### Computed minimum direct gaps of crystals that contain oxygen

We compute the minimum direct gaps of 10 crystals that contain oxygen with RPBE, using ABINIT, and collect the results in the table. A relaxation with r2SCAN precedes these calculations and fixes the structures. Unlike the other columns, the mean atomic mass depends only on the formula.

```
crystal	structure	minimum direct gap (eV)	mean atomic mass (u)
KTaO3	cubic perovskite	2.837	53.61
Ti2SnPbO6	P4/mmm	1.329	51.76
SrCaZrHfO6	F-43m	3.587	49.34
BaTiO3	I4/m	2.842	46.64
MgZn2CdO4	P3m1	0.254	41.43
SrTi2SnO6	P4/mmm	1.680	39.81
ZrTeH2O6	R-3	3.139	31.68
Si2SnO6	C2	3.835	30.10
Si2GeO6	C2	5.247	24.98
TiSi2O6	C2	4.386	22.23
```

A larger minimum direct gap tends to go with a lower mean atomic mass in this set. One exception involves KTaO3 and MgZn2CdO4. The minimum direct gap of KTaO3 is larger (2.837 eV against 0.254 eV), but its mean atomic mass is higher (53.61 u against 41.43 u). Splitting the table, we find a mean minimum direct gap of 4.489 eV for the 3 crystals that contain silicon and of 2.238 eV for all others.